**Calculated volume per atom and density for crystals of two elements**

For 9 crystals of two elements I give here the volume per atom and density. The values come from my own calculations with PBE, run in the unnamed plane-wave code. Mean atomic masses are taken from the formula of each crystal. They are not calculated results.

```
crystal             mean atomic mass (u)  volume per atom (Å³)  density (g/cm³)
NbH (Pnma)                         46.96                 10.41              7.5
TeO4 (Im-3m)                       38.32                 11.44              5.6
MoSi3 (Cu3Au type)                 45.05                 13.91              5.4
Ta3N (P-3m1)                      139.21                 14.94             15.5
Be2S (Pnma)                        16.69                 15.05              1.8
Ti5Si (R32)                        44.57                 16.33              4.5
SiGe2 (P6/mmm)                     57.78                 17.92              5.4
SnP2 (R-3m)                        60.22                 23.62              4.2
Ca2Se (I4/mmm)                     53.04                 29.84              3.0
```

On the whole, the volume per atom is smaller where the density is higher. Ta3N has a higher density than TeO4 (15.5 g/cm³ against 5.6 g/cm³), yet its volume per atom is larger: 14.94 Å³ against 11.44 Å³.

Although each atom of Ta3N takes up more room than in TeO4, the mean atomic mass of Ta3N is 139.21 u against 38.32 u. That is why Ta3N is the denser crystal. The volume per atom ranges from 10.41 Å³ for NbH to 29.84 Å³ for Ca2Se.